The density of states near the Fermi level, work function and mean nearest-neighbour distance given below for 19 films that contain titanium were obtained from PBE calculations performed with Quantum ESPRESSO 7.5.

| crystal | crystal structure | film | DOS within 0.2 eV of the Fermi level (states/eV per atom) | work function (eV) | mean nearest-neighbour distance (Å) |
|---|---|---|---|---|---|
| Ti4CN3(110) | P4/mmm | 8.5 Å | 0.381 | 3.1 | 2.0490 |
| TiN(001) | rock salt | 12.7 Å | 0.367 | 2.9 | 2.0747 |
| HfTi3N4(110) | P4/mmm | 6.5 Å | 0.386 | 2.7 | 2.0791 |
| HfTi2N3(110) | I4/mmm | 8.7 Å | 0.488 | 2.5 | 2.0793 |
| Hf2Ti3N5(110) | – | 8 Å, Hf at the surface | 0.541 | 3.6 | 2.1078 |
| ZrTiN2(010) | Pmmn | 8.9 Å | 0.445 | 2.4 | 2.1267 |
| TiNb3C2(10-10) | – | 11 Å, Ti at the surface | 0.663 | 3.1 | 2.1509 |
| Ti2FeS4(001) | C2/m | 5.3 Å | 0.925 | 4.4 | 2.3852 |
| Ti2AlRu2Si(001) | – | 7 Å, Al at the surface | 0.825 | 3.7 | 2.4599 |
| TiAs(11-20) | P6_3/mmc | 3.7 Å | 0.691 | 4.8 | 2.5086 |
| TiCu2Mo(010) | Pmn2_1 | 9.6 Å | 0.883 | 4.1 | 2.5402 |
| ZrTiSi4(001) | – | 9 Å, Zr at the surface | 0.617 | 3.4 | 2.5643 |
| TiMo5(100) | P2/m | 8.3 Å | 0.993 | 3.9 | 2.5851 |
| Ti2Al3Cu(010) | Cm | 5.8 Å | 1.015 | 4.0 | 2.6044 |
| TiNbRu2(110) | – | 9 Å, Nb at the surface | 0.616 | 4.5 | 2.6156 |
| TiGaSb(100) | Fdd2 | 4.0 Å | 0.616 | 4.4 | 2.6350 |
| TiW4(0001) | R-3m | 13.8 Å | 0.684 | 4.1 | 2.6491 |
| Ti3Al2Cu(001) | P2/m | 20.4 Å | 0.971 | 4.4 | 2.6883 |
| Ti4Ag(10-10) | – | 13 Å, Ag at the surface | 1.028 | 4.3 | 2.8420 |

- The mean nearest-neighbour distance and the density of states near the Fermi level are positively correlated in this set, in that a larger mean nearest-neighbour distance usually goes together with a higher density of states near the Fermi level.
- TiGaSb(100) and Ti2FeS4(001) depart from this trend: TiGaSb(100) has the larger mean nearest-neighbour distance (2.6350 Å against 2.3852 Å), yet its density of states near the Fermi level is lower (0.616 states/eV per atom against 0.925 states/eV per atom).
- Ti4Ag(10-10) shows the largest mean nearest-neighbour distance of all entries, 2.8420 Å. At the other end of the range lies Ti4CN3(110), with 2.0490 Å.